For this table we calculated the density and formation energy of 11 crystals that contain tellurium, using PBEsol as implemented in SIESTA 5.4.2. Keep in mind that the mean atomic mass comes from the chemical formula, not from the calculations.

\begin{tabular}{lrrr}
\hline
crystal & density (g/cm³) & formation energy (eV/atom) & mean atomic mass (u) \\
\hline
TaPbTe3 (P6\_3/mmc) & 8.7 & -0.06 & 154.2 \\
ZnHg2Te3 (P3m1) & 7.4 & -0.17 & 141.6 \\
Sr2NbBiTe6 (P-3m1) & 5.8 & -0.60 & 124.3 \\
MgCdHgTe3 (P3m1) & 5.8 & -0.42 & 120.0 \\
CdTe (P6\_422) & 6.4 & -0.25 & 120.0 \\
Ag4Te3 (R-3m) & 8.1 & 0.09 & 116.3 \\
La4P2Te3 (P-6m2) & 5.4 & -0.94 & 111.2 \\
ZnPbTeS (R3m) & 6.0 & -0.30 & 108.1 \\
Ni2RhTe4 (C2/m) & 8.3 & -0.17 & 104.4 \\
Mg3HgTe2Se2 (Pmmm) & 5.9 & -0.78 & 85.8 \\
AlGa3Te2S4 (Cm) & 4.1 & -0.68 & 62.0 \\
\hline
\end{tabular}

There is a general trend in the table for the density to be higher where the formation energy is higher. An example that goes the other way: the formation energy of Sr2NbBiTe6 (−0.60 eV/atom) is higher than that of Mg3HgTe2Se2 (−0.78 eV/atom), and still Sr2NbBiTe6 has a lower density, 5.8 g/cm³ compared with 5.9 g/cm³. At the upper end of the formation energy range is Ag4Te3, with 0.09 eV/atom. At the lower end is La4P2Te3, with −0.94 eV/atom.